The table lists the band gaps of 10 crystals of space group C2/m, calculated with revTPSS in VASP. Before these calculations, the structures were relaxed with a different method, PBEsol. The mean atomic mass was not calculated with the method above. It follows from the chemical formula.

```
crystal    mean atomic mass (u)  band gap (eV)
BaCa3O4                    40.2          2.970
In2Au3Sn                  156.5          0.000
Ni3Sn2Sb2                  93.9          0.000
Sc2Ti2Se7                  67.1          0.349
ScAlN2                     25.0          1.510
Zn5Ni4Pt                   75.7          0.000
MnFe2                      55.5          0.000
YAlN2                      36.0          1.899
Sc2Ti2S7                   37.3          0.743
Sc2Ti2O7                   27.1          3.846
```

Each step down the group in the series Sc2Ti2O7 3.846 eV, Sc2Ti2S7 0.743 eV, Sc2Ti2Se7 0.349 eV leads to a lower band gap. Crystals with a larger band gap mostly have a lower mean atomic mass. An exception is BaCa3O4, whose band gap of 2.970 eV is larger than that of ScAlN2 (1.510 eV), while its mean atomic mass, 40.2 u, is higher than that of ScAlN2, 25.0 u.